# Effective electron mass and formation energy for crystals that contain nitrogen

The table below lists the effective electron mass and formation energy of 14 crystals that contain nitrogen, calculated at the PBEsol level with VASP 6.6.1.

| crystal | structure | electron mass (mₑ) | formation energy (eV/atom) |
|---|---|---|---|
| Ti3Si3N8 | P-6 | 1.15 | −1.258 |
| KCNO | R3m | 0.67 | −1.017 |
| CdHg2C3N6 | C2/m | 0.63 | 0.326 |
| ZnH8Br2N4 | C2/m | 0.57 | −0.452 |
| AlGa2B3N6 | P31m | 0.57 | −0.755 |
| Sc2AlInN4 | Pmma | 0.55 | −1.212 |
| Sc2Ga2InN5 | C2/m | 0.54 | −0.824 |
| LiPN2 | I-42d | 0.44 | −0.965 |
| YAl4BN6 | P3m1 | 0.39 | −1.164 |
| Al3PN2 | Cmc2_1 | 0.38 | −1.084 |
| Al2Ga3BN6 | P3m1 | 0.27 | −0.906 |
| Sc6GaInN8 | C2/m | 0.27 | −1.526 |
| Y3AlIn2N6 | P3m1 | 0.19 | −0.978 |
| SiGeSn4N8 | Pm | 0.17 | −0.060 |

No clear trend links effective electron mass with formation energy across these crystals. At the top of the range for formation energy is CdHg2C3N6, with 0.326 eV/atom. At the bottom is Sc6GaInN8, with −1.526 eV/atom.